Lattice parameter a and density across crystals of space group Fm-3m that contain oxygen

The table below lists the lattice parameter a and density of 10 crystals of space group Fm-3m that contain oxygen. All values were calculated with PBEsol in GPAW 26.7.0.

```
crystal    a (Å)  density (g/cm³)
WTeO6      7.556            6.273
ZrV2PbO6   7.595            7.525
NbAlPb2O6  7.823            8.745
Ca2ScReO6  7.886            5.516
CuPb2TeO6  7.945            9.292
Sr2ScReO6  7.972            6.587
SrCaSn2O6  8.071            5.826
Ba2TiSnO6  8.103            6.707
NaRePb2O6  8.105            8.978
PbSbO3     8.344            8.620
```

The lattice parameter a ranges from 7.556 Å for WTeO6 to 8.344 Å for PbSbO3. The lattice parameter a and the density appear to vary independently of each other within this set. The lattice parameter a hardly separates CuPb2TeO6 (7.945 Å) from Sr2ScReO6 (7.972 Å). The density does, with 9.292 g/cm³ against 6.587 g/cm³.